Crystals of two elements: mean nearest-neighbour distance, product of resistivity and mean free path, Fermi velocity and Drude plasma energy

This entry collects calculated values of the mean nearest-neighbour distance, product of resistivity and mean free path, Fermi velocity and Drude plasma energy for 7 crystals of two elements. All calculations were carried out in SIESTA at the LDA level.

| crystal | structure | mean nearest-neighbour distance (Å) | resistivity × mean free path (×10⁻¹⁶ Ω m²) | mean Fermi velocity (×10⁵ m/s) | Drude plasma energy (eV) |
|---|---|---|---|---|---|
| AgAu | P4/mmm | 2.8348 | 8.9 | 12.2 | 8.735 |
| ZnPd | P4/mmm | 2.5890 | 10.6 | 11.1 | 7.515 |
| ReO3 | ReO3 type | 1.8611 | 12.9 | 9.0 | 5.892 |
| IrW | P4/mmm | 2.7364 | 7.8 | 8.2 | 7.540 |
| CuPt2 | CdI2 type | 2.5929 | 5.4 | 4.7 | 7.715 |
| TiAl | P4/mmm | 2.7685 | 8.4 | 3.7 | 5.037 |
| TiH2 | I4/mmm | 1.8809 | 14.1 | 2.4 | 3.208 |

The highest Fermi velocity in the table belongs to AgAu (12.2 ×10⁵ m/s), the lowest to TiH2 (2.4 ×10⁵ m/s). A tendency can be seen for the Fermi velocity to be higher in those crystals whose Drude plasma energy is higher. CuPt2 and ZnPd illustrate that the relation is not strict: CuPt2 has the higher Drude plasma energy of the two (7.715 eV against 7.515 eV), yet the lower Fermi velocity (4.7 ×10⁵ m/s against 11.1 ×10⁵ m/s).